Below are 6 films with (0001) faces. For each one, the table shows the work function, surface energy and density of states near the Fermi level that come out of our r2SCAN calculations in GPAW.

\begin{tabular}{lrrrrr}
\hline
crystal & crystal structure & film & work function (eV) & surface energy (J/m²) & DOS within 0.2 eV of the Fermi level (states/eV per atom) \\
\hline
Li(0001) & hcp & 5.0 Å & 3.43 & 0.5 & 0.5 \\
Sc3Al(0001) & P6\_3/mmc & 5.0 Å & 3.83 & 1.4 & 1.4 \\
NbSi2(0001) & P6\_222 & 8.8 Å & 3.99 & 2.4 & 0.7 \\
WMo2(0001) & CdI2 type & 8.2 Å & 4.12 & 3.3 & 0.8 \\
Ti3Sn(0001) & P6\_3/mmc & 4.7 Å & 4.28 & 1.6 & 1.9 \\
Hf(0001) & hcp & 7.5 Å & 4.32 & 2.0 & 1.7 \\
\hline
\end{tabular}

The work function runs from 3.43 eV for Li(0001) up to 4.32 eV for Hf(0001). If we compare any two crystals, the one with the higher density of states near the Fermi level most often has the larger work function as well. Not every pair follows it. Sc3Al(0001) has a density of states near the Fermi level of 1.4 states/eV per atom and NbSi2(0001) one of 0.7 states/eV per atom, but the work function of Sc3Al(0001) is 3.83 eV, which is smaller than the 3.99 eV of NbSi2(0001).